### Crystals with the rock-salt structure and their bulk modulus, elastic constant C44 and Poisson's ratio

The table below lists bulk modulus, elastic constant C44 and Poisson's ratio for 12 crystals with the rock-salt structure, all calculated with LDA in CP2K 2026.2.

| crystal | bulk modulus (GPa) | C44 (GPa) | Poisson's ratio |
|---|---|---|---|
| BN | 412.68 | 663.3 | 0.16 |
| SiC | 270.51 | 354.3 | 0.17 |
| ZrC | 254.04 | 162.6 | 0.21 |
| MgO | 165.33 | 157.2 | 0.18 |
| InN | 189.35 | 127.5 | 0.26 |
| LaN | 136.85 | 74.5 | 0.27 |
| MgS | 80.40 | 61.3 | 0.19 |
| GeS | 75.61 | 39.5 | 0.19 |
| GeSe | 70.15 | 36.2 | 0.19 |
| ScBi | 69.78 | 23.4 | 0.27 |
| YBi | 63.48 | 23.1 | 0.26 |
| PbTe | 49.00 | 17.5 | 0.24 |

The elastic constant C44 and the bulk modulus mostly rise together in this table. Against the trend, MgO combines a higher elastic constant C44 than InN (157.2 GPa versus 127.5 GPa) with a lower bulk modulus (165.33 GPa versus 189.35 GPa).